## Calculated minimum optical phonon frequency and volume per atom for crystals that contain hafnium

This entry collects minimum optical phonon frequency and volume per atom of 9 crystals that contain hafnium. We calculated everything with SevenNet-0+D3(BJ), using SevenNet.

```
crystal            min. optical phonon at Γ (cm⁻¹)  volume per atom (Å³)
HfSe2 (CdI2 type)                            101.6                  24.1
HfTiS4 (P2/m)                                 82.9                  19.7
Zr3Hf2O10 (R-3m)                              73.0                  11.0
ZrHf2S6 (R-3)                                 62.2                  21.6
HfSnSe2S2 (P2/m)                              55.9                  23.0
Hf3TiS8 (P2/m)                                52.6                  20.6
ZrHfI8 (P2)                                   26.0                  38.3
HfSn3SeS7 (Pm)                                24.8                  22.3
SrMgHfPbO6 (Pmm2)                           −103.3                  14.8
```

The minimum optical phonon frequency of HfSe2 is highest in the table at 101.6 cm⁻¹, while that of SrMgHfPbO6 is lowest at −103.3 cm⁻¹. Knowing the minimum optical phonon frequency here doesn't tell you much about the volume per atom. In the phonon table below, any negative frequency is an imaginary frequency. Where one shows up, the structure isn't stable as it is.